The table lists the elastic constant C13, volume per atom and transverse speed of sound of 19 crystals of space group P4/mmm, calculated with MACE-MPA-0 in MACE.

| crystal | C13 (GPa) | volume per atom (Å³) | transverse speed of sound (km/s) |
|---|---|---|---|
| TiAlN2 | 155 | 9.158 | 5.5 |
| Ni2AuSn | 121 | 14.845 | 1.9 |
| BaSrCuTeO2 | 28 | 21.105 | 2.4 |
| InPbS2 | 28 | 25.162 | 1.8 |
| WTeO6 | 13 | 14.207 | 4.3 |
| ScAlN2 | 146 | 10.238 | 6.1 |
| Cs2NaLaCl6 | 7 | 35.304 | 1.7 |
| Ti2NiMo | 91 | 14.836 | 2.5 |
| Sc2InCo | 75 | 18.913 | 2.5 |
| TiTaW2 | 152 | 16.582 | 2.1 |
| Fe2Ni9Pt | 169 | 11.535 | 3.1 |
| KYTi2O6 | 115 | 11.841 | 4.7 |
| ZnPt5Si | 150 | 15.409 | 2.0 |
| HfTaB2 | 63 | 13.156 | 3.4 |
| Rb6BiAs | 11 | 42.443 | 1.1 |
| CoWSi2Ge2 | 101 | 13.583 | 3.2 |
| ZrTiPb2O6 | 106 | 13.696 | 3.2 |
| Al2CoPt | 176 | 13.243 | 2.7 |
| Al2Fe6C | 176 | 10.988 | 3.7 |

A larger volume per atom usually goes together with a lower transverse speed of sound in this table. The trend is broken by WTeO6 and Fe2Ni9Pt. With 14.207 Å³, WTeO6 has a larger volume per atom than Fe2Ni9Pt with 11.535 Å³, but the transverse speed of sound of WTeO6 (4.3 km/s) is higher than that of Fe2Ni9Pt (3.1 km/s).